## Results: volume per atom and density of crystals that contain cadmium

The values of volume per atom and density shown here for 18 crystals that contain cadmium come from SevenNet-l3i5 calculations carried out in SevenNet. It should be kept in mind that this sort of calculation does not establish whether the crystals can be made, and some are purely hypothetical.

\begin{tabular}{lrrr}
\hline
crystal & structure & volume per atom (Å³) & density (g/cm³) \\
\hline
CdPbSeS & P4/mmm & 25.64 & 6.972 \\
Zn3CdO4 & P3m1 & 13.47 & 5.739 \\
CaCdO2 & P4/nmm & 13.89 & 5.514 \\
Cd5HgSe3S3 & P3m1 & 28.22 & 5.374 \\
LiDy4MnCd2 & R-3m & 25.51 & 7.622 \\
Cs2CdCl2F2 & I4/mmm & 30.87 & 3.743 \\
HgCdSe2 & P3m1 & 30.43 & 6.425 \\
TiCd2SnO6 & R3 & 12.97 & 6.240 \\
Cd2BiSbO6 & R3 & 14.29 & 7.572 \\
CdZnS2 & R3m & 23.09 & 4.349 \\
ZnCd2S3 & I-4m2 & 24.05 & 4.446 \\
Cd2SiO4 & Pbam & 11.29 & 6.661 \\
ZnCd2Pt & P4/mmm & 18.28 & 11.020 \\
MgZn3CdO5 & Cm & 13.17 & 5.206 \\
AlInCdTe4 & I-4 & 35.38 & 5.127 \\
Cd3Te2Se & Cm & 34.29 & 5.418 \\
TmCd & CsCl type & 25.39 & 9.199 \\
Mg3CdS4 & P-6m2 & 22.31 & 2.917 \\
\hline
\end{tabular}

AlInCdTe4 has the largest volume per atom in the table, at 35.38 Å³, while Cd2SiO4 has the smallest volume per atom, at 11.29 Å³. The table shows no clear relationship between the volume per atom and the density. The density of a crystal is its mean atomic mass over its volume per atom, which comes out in g/cm³ after multiplying by 1.6605 when u and Å³ are used. The 6 crystals that contain oxygen have a mean volume per atom of 13.18 Å³, compared with 26.96 Å³ for the rest.